The table below lists the mean nearest-neighbour distance, band gap, electron affinity and ionisation energy of 11 sheets that contain sulfur, calculated with PBEsol in GPAW 26.7.0.

```
crystal         mean nearest-neighbour distance (Å)  band gap (eV)  electron affinity (eV)  ionisation energy (eV)
TaSeSI2                                       2.538          1.327                   3.647                    4.97
Sb2As2Te3S3                                   2.661          0.252                   4.548                    4.80
Bi2Sb2Te5S                                    2.958          0.607                   4.450                    5.06
NbSeSCl2                                      2.377          1.442                   3.778                    5.22
ZrHfSnS6                                      2.514          1.011                   5.486                    6.50
Hf2PtSnS8                                     2.482          0.917                   5.351                    6.27
ZrPtSn2S8                                     2.455          1.048                   5.410                    6.46
Bi3Sb3Te2Se3S4                                2.779          0.685                   4.885                    5.57
ZrHf3Se7S                                     2.626          0.381                   5.143                    5.52
In3Se2S                                       2.576          1.754                   4.360                    6.11
Zr3HfSe6S2                                    2.612          0.356                   5.286                    5.64
```

ZrHfSnS6 has the largest electron affinity in the table, 5.486 eV, and TaSeSI2 the smallest, 3.647 eV. As a rule, a larger electron affinity goes with a higher ionisation energy in this table, with some exceptions. Compare Sb2As2Te3S3 and NbSeSCl2: the electron affinity is larger for Sb2As2Te3S3 (4.548 eV, against 3.778 eV), but the ionisation energy is lower (4.80 eV, against 5.22 eV).